The data set contains 6 crystals that contain tin. For each, the formation energy, density and mean nearest-neighbour distance were calculated with MACE-MPA-0, using MACE 0.3.16.

```
crystal     structure  formation energy (eV/atom)  density (g/cm³)  mean nearest-neighbour distance (Å)
ZnSnSb2           R3m                       -0.03            5.510                                 2.73
PdSn4            Ccce                       -0.24            7.839                                 2.82
SnO2              R32                       -1.45            3.117                                 1.97
Sr2RuSnO6      P4/mbm                       -2.13            6.206                                 2.15
HfSi2SnO8         I-4                       -2.73            6.662                                 1.74
MgSnPb2Te4       P2/m                       -0.49            6.791                                 3.14
```

Crystals with a higher formation energy tend to have a larger mean nearest-neighbour distance as well, although the relation is not strict. ZnSnSb2 and MgSnPb2Te4 run against the tendency: with a formation energy of -0.03 eV/atom against -0.49 eV/atom, ZnSnSb2 has the higher formation energy, whereas its mean nearest-neighbour distance, 2.73 Å against 3.14 Å, is smaller. ZnSnSb2 shows the highest formation energy in the set, -0.03 eV/atom, while HfSi2SnO8 shows the lowest, -2.73 eV/atom.